We calculate the volume per atom and density of 18 crystals that contain ruthenium with PBE, using SIESTA, and collect the results in the table below. The formula fixes the mean atomic mass, so this column is not a calculated result.

| crystal | structure | volume per atom (Å³) | mean atomic mass (u) | density (g/cm³) |
|---|---|---|---|---|
| TaRu | P4/mmm | 16.05 | 141.0 | 14.59 |
| Ru2W | I4/mmm | 14.73 | 128.7 | 14.51 |
| AgRu3 | Cmmm | 14.65 | 102.8 | 11.65 |
| HfRu2N3 | P-3m1 | 10.44 | 70.4 | 11.21 |
| CoNiRu2 | P4/mmm | 12.51 | 79.9 | 10.61 |
| NbRu | CsCl type | 16.06 | 97.0 | 10.03 |
| Cu2Ru | I4/mmm | 12.71 | 76.1 | 9.94 |
| AlRu3 | Fm-3m | 14.14 | 82.5 | 9.69 |
| Zr2AlRu3 | P-3m1 | 16.29 | 85.4 | 8.71 |
| RuSi | P2_13 | 13.37 | 64.6 | 8.02 |
| Zr2RuN3 | P-3m1 | 11.31 | 54.3 | 7.97 |
| LaRu2Si2 | I4/mmm | 18.07 | 79.4 | 7.30 |
| Sr2HfRuO6 | P4/mbm | 13.15 | 55.1 | 6.96 |
| RbScRu2O6 | I-42m | 11.95 | 42.9 | 5.95 |
| LaRuSi3 | I4mm | 18.38 | 64.8 | 5.86 |
| Sr2ZrRuO6 | P4/mbm | 13.32 | 46.4 | 5.78 |
| Al4CoRu | I4/mmm | 16.17 | 44.7 | 4.59 |
| Al4CuRu | P4/mmm | 17.09 | 45.4 | 4.41 |

We find no clear connection between the volume per atom and the density here. We compute the density as mean atomic mass over volume per atom. Taking the mass in u and the volume in Å³, a factor of 1.6605 converts the result to g/cm³. Among the crystals, LaRuSi3 reaches the largest volume per atom with 18.38 Å³, while HfRu2N3 shows the smallest volume per atom with 10.44 Å³.

We do not establish here that all of these crystals can be made. Some of them exist only on paper.